Computed basal-plane phonon-limited resistivity at 300 K and c-axis product of resistivity and mean free path for crystals that contain antimony

This table gives calculated values, not measured ones: the basal-plane phonon-limited resistivity at 300 K and c-axis product of resistivity and mean free path of 14 crystals that contain antimony, obtained with r2SCAN in the unnamed plane-wave code.

```
crystal             basal-plane phonon-limited resistivity at 300 K (μΩ cm)  c-axis product of resistivity and mean free path (×10⁻¹⁶ Ω m²)
Mo2SbP (P-6m2)                                                           28                                                            8.17
Cu2SnSb (P-6m2)                                                           9                                                           11.66
In2Cu2SnSb (P-4m2)                                                       11                                                           11.94
MoSb (WC type)                                                           24                                                           14.49
Al2SbP (R-3m)                                                            19                                                           16.24
NiAuSnSb (P3m1)                                                          11                                                           17.08
ScHfSb (P4/nmm)                                                          34                                                           37.89
TaSiSb (P4/nmm)                                                          25                                                           49.21
La3Sb2S (P-3m1)                                                          42                                                           50.75
Y3Sb2S (P-3m1)                                                           34                                                           52.29
Zr2CuSb3 (P-4m2)                                                         29                                                           67.91
Zr2PdSb3 (P-4m2)                                                         28                                                           77.13
SnSb (I4mm)                                                               8                                                           88.95
Zr2AlSb3 (P-4m2)                                                         22                                                          130.96
```

Of all entries, Zr2AlSb3 reaches the largest c-axis product of resistivity and mean free path (130.96 ×10⁻¹⁶ Ω m²), while Mo2SbP shows the smallest (8.17 ×10⁻¹⁶ Ω m²). In this table, the basal-plane phonon-limited resistivity at 300 K and the c-axis product of resistivity and mean free path show no clear relation. For the 3 crystals that contain zirconium, the mean c-axis product of resistivity and mean free path comes to 92.00 ×10⁻¹⁶ Ω m². The remaining crystals average 32.61 ×10⁻¹⁶ Ω m².